Effective hole mass, density, effective electron mass and minimum direct gap for a set of crystals that contain gallium

Calculations with PBE in GPAW 26.7.0 gave the effective hole mass, density, effective electron mass and minimum direct gap of 6 crystals that contain gallium, which are listed in the table.

```
crystal       structure  hole mass (mₑ)  density (g/cm³)  electron mass (mₑ)  minimum direct gap (eV)
AlGa3AsP3           R3m             0.2             3.84                 0.2                    1.351
AlGa5N6            P3m1             0.5             5.33                 0.2                    1.859
Al2GaSb2As         P3m1             0.1             4.36                 0.1                    0.325
Al2GaAs3          I-4m2             0.2             4.07                 0.1                    1.099
Ga4Tl4TeSe6S       Amm2             0.7             6.44                 0.4                    0.563
TaGaC2              R3m             1.6             8.22                 0.5                    1.570
```

Where the effective hole mass was larger, the density was mostly higher too. Not every pair followed it. AlGa3AsP3 had a larger effective hole mass than Al2GaSb2As (0.2 mₑ against 0.1 mₑ), but a density of 3.84 g/cm³, which was lower than the 4.36 g/cm³ of Al2GaSb2As. The 3 crystals that contain arsenic averaged 4.09 g/cm³ in density, while all other crystals averaged 6.66 g/cm³. Since PBE usually overestimates volumes slightly, the densities it gives are usually slightly too low.